# Antimony vacancies: defect formation energy and outward shift of the neighbours

For 12 antimony vacancies we calculated the defect formation energy and outward shift of the neighbours with PBE, using VASP. The results are collected in the table below.

```
crystal       crystal structure                                                       defect  defect formation energy (eV)  mean outward shift of neighbours (Å)
Ga3Sb2P                    P3m1                   Sb vacancy (site 3 of 4), cell of 35 atoms                          2.08                                  -0.8
GaIn3Sb3P                  Pmm2                   Sb vacancy (site 2 of 3), cell of 31 atoms                          1.76                                  -0.2
Sb2As2Te3Se3                  –  Sb vacancy (next to 3 Se and 2 Te), sheet, cell of 29 atoms                          1.24                                   0.0
Sb6Te8Se                     Cm                   Sb vacancy (site 6 of 6), cell of 29 atoms                          1.70                                   0.0
RuSb2                      Pnnm                                 Sb vacancy, cell of 23 atoms                          3.01                                   0.1
Bi2Sb2Te3Se3                  –  Sb vacancy (next to 1 Se and 5 Te), sheet, cell of 19 atoms                          1.60                                  -0.1
BiSbTe2S                      –                          Sb vacancy, sheet, cell of 19 atoms                          1.57                                   0.3
Sb2TeSe2                      –  Sb vacancy (next to 3 Se and 3 Te), sheet, cell of 34 atoms                          2.10                                   0.0
Sb4Te3S3                      –   Sb vacancy (next to 4 S and 2 Te), sheet, cell of 19 atoms                          1.69                                   0.0
LaSb                  rock salt                                 Sb vacancy, cell of 31 atoms                          0.46                                   0.1
Al2InSb3                   P3m1                  Sb vacancy (next to 4 Al), cell of 23 atoms                          3.19                                   0.2
Ga2SbAs                   P-4m2                                 Sb vacancy, cell of 31 atoms                          2.28                                  -0.5
```

Within this set, the defect formation energy does not vary with the outward shift of the neighbours in any systematic way. The mean outward shift of the neighbours is -0.5 Å for the 3 crystals that contain gallium and 0.1 Å for those that do not.

All defects are treated in the neutral charge state, with the elemental phases as the reservoirs for added or removed atoms.